What we had here were 10 crystals that contain tellurium, and for each of them we calculated the maximum zone-centre phonon frequency without LO shift, mean nearest-neighbour distance and minimum optical phonon frequency with SevenNet-0+D3(BJ), using SevenNet.

```json
[
  {"crystal": "Sr2CdTeO6", "structure": "C2/m", "max. phonon at Γ, no LO shift (cm⁻¹)": 698, "mean nearest-neighbour distance (Å)": 2.0875, "min. optical phonon at Γ (cm⁻¹)": 76},
  {"crystal": "WTeS", "structure": "P-3m1", "max. phonon at Γ, no LO shift (cm⁻¹)": 352, "mean nearest-neighbour distance (Å)": 2.5201, "min. optical phonon at Γ (cm⁻¹)": 22},
  {"crystal": "Li2GePbTe4", "structure": "I-4", "max. phonon at Γ, no LO shift (cm⁻¹)": 339, "mean nearest-neighbour distance (Å)": 2.7062, "min. optical phonon at Γ (cm⁻¹)": 15},
  {"crystal": "WTeSe", "structure": "R3m", "max. phonon at Γ, no LO shift (cm⁻¹)": 246, "mean nearest-neighbour distance (Å)": 2.6054, "min. optical phonon at Γ (cm⁻¹)": 88},
  {"crystal": "Bi2Sb2Te3S3", "structure": "R3m", "max. phonon at Γ, no LO shift (cm⁻¹)": 226, "mean nearest-neighbour distance (Å)": 2.9181, "min. optical phonon at Γ (cm⁻¹)": 13},
  {"crystal": "In4Te2SeS", "structure": "P3m1", "max. phonon at Γ, no LO shift (cm⁻¹)": 225, "mean nearest-neighbour distance (Å)": 2.7243, "min. optical phonon at Γ (cm⁻¹)": -40},
  {"crystal": "ZnTe", "structure": "P6_422", "max. phonon at Γ, no LO shift (cm⁻¹)": 179, "mean nearest-neighbour distance (Å)": 2.6740, "min. optical phonon at Γ (cm⁻¹)": 32},
  {"crystal": "ZnCdHgTe3", "structure": "P3m1", "max. phonon at Γ, no LO shift (cm⁻¹)": 166, "mean nearest-neighbour distance (Å)": 2.7351, "min. optical phonon at Γ (cm⁻¹)": 20},
  {"crystal": "BiSbTe3", "structure": "P2/m", "max. phonon at Γ, no LO shift (cm⁻¹)": 157, "mean nearest-neighbour distance (Å)": 3.0486, "min. optical phonon at Γ (cm⁻¹)": 31},
  {"crystal": "CdHg2Te3", "structure": "P3m1", "max. phonon at Γ, no LO shift (cm⁻¹)": 147, "mean nearest-neighbour distance (Å)": 2.8310, "min. optical phonon at Γ (cm⁻¹)": 16}
]
```

As a tendency rather than a strict rule, the crystals with the higher maximum zone-centre phonon frequencies without LO shift had the smaller mean nearest-neighbour distances. An exception we marked was Bi2Sb2Te3S3. Its maximum zone-centre phonon frequency without LO shift of 226 cm⁻¹ was higher than the 179 cm⁻¹ of ZnTe, but its mean nearest-neighbour distance of 2.9181 Å came out larger than the 2.6740 Å of ZnTe. Of all the crystals, BiSbTe3 had the largest mean nearest-neighbour distance, 3.0486 Å, and Sr2CdTeO6 had the smallest mean nearest-neighbour distance, 2.0875 Å.

When we listed the phonon frequencies, we gave imaginary ones a minus sign. So a negative value in that table meant the structure was not stable in this form.